Set: 9 point defects in crystals that contain zirconium. Quantities: change in volume per atom, density of states near the Fermi level and distance to the site's neighbours. Source: PBEsol calculations in VASP 6.6.1.

| crystal | crystal structure | defect | change in volume (%) | DOS within 0.4 eV of the Fermi level (states/eV per atom) | mean distance to neighbours (Å) |
|---|---|---|---|---|---|
| Zr3Tl | Pm-3n | Ga-doped, cell of 32 atoms | -0.9 | 1.0 | 3.0581 |
| ZrAlCu | Imma | 25% Hf | -0.6 | 0.9 | 3.0309 |
| Zr3Ti3C2N4 | Pmm2 | 8.33% Hf | -0.2 | 0.3 | 2.1981 |
| Zr2HfNbN4 | P-6m2 | O-doped, cell of 32 atoms | 0.2 | 0.3 | 2.2883 |
| Zr2Hf3Sn | Pmm2 | 25% Pb | 0.5 | 0.9 | 3.1463 |
| ZrHf2TiN4 | Pmmm | 6.25% C | 0.5 | 0.3 | 2.1885 |
| Zr3CN2 | P-3m1 | Sn-doped, cell of 24 atoms | 0.7 | 0.3 | 2.3437 |
| ZrRuP | Pnma | As-doped, cell of 24 atoms | 1.0 | 0.6 | 2.6481 |
| Ba2ZrNbO6 | P4/mmm | 16.7% Cl | 18.4 | 0.3 | 2.5036 |

- The distance to the site's neighbours spans from 2.1885 Å for ZrHf2TiN4 with 6.25% C to 3.1463 Å for Zr2Hf3Sn with 25% Pb.
- A higher density of states near the Fermi level usually goes with a larger distance to the site's neighbours in this table.
- The trend fails for Ga-doped Zr3Tl against Zr2Hf3Sn with 25% Pb. Density of states near the Fermi level: 1.0 states/eV per atom and 0.9 states/eV per atom. Distance to the site's neighbours: 3.0581 Å and 3.1463 Å. The distance to the site's neighbours of Ga-doped Zr3Tl is smaller despite the higher density of states near the Fermi level.
- Split the table by whether the crystals contain nitrogen. The 4 that do have a mean distance to the site's neighbours of 2.2546 Å. The others have 2.8774 Å.